## Table of density, mean nearest-neighbour distance, formation energy and density of states near the Fermi level for crystals of two elements

The 6 crystals of two elements below are listed with their density, mean nearest-neighbour distance, formation energy and density of states near the Fermi level, computed by PW91 in VASP.

<table>
<tr><th>crystal</th><th>density (g/cm³)</th><th>mean nearest-neighbour distance (Å)</th><th>formation energy (eV/atom)</th><th>DOS within 0.2 eV of the Fermi level (states/eV per atom)</th></tr>
<tr><td>NiB (Cmcm)</td><td>7.10</td><td>1.9463</td><td>-0.23</td><td>0.307</td></tr>
<tr><td>CrSi2 (fluorite)</td><td>3.94</td><td>2.4548</td><td>0.22</td><td>0.869</td></tr>
<tr><td>FePd (P4/mmm)</td><td>9.74</td><td>2.6887</td><td>-0.03</td><td>0.702</td></tr>
<tr><td>ScNb2 (P6_3/mmc)</td><td>6.58</td><td>2.8194</td><td>0.27</td><td>1.211</td></tr>
<tr><td>PdPt3 (P4/mmm)</td><td>18.38</td><td>2.8009</td><td>-0.02</td><td>1.900</td></tr>
<tr><td>V3Si (Pm-3n)</td><td>5.77</td><td>2.4217</td><td>-0.45</td><td>1.536</td></tr>
</table>

The table shows a broad positive relation between formation energy and mean nearest-neighbour distance: a higher formation energy usually accompanies a larger mean nearest-neighbour distance. An exception is NiB: its formation energy is higher than that of V3Si (-0.23 eV/atom against -0.45 eV/atom), yet its mean nearest-neighbour distance is smaller (1.9463 Å against 2.4217 Å).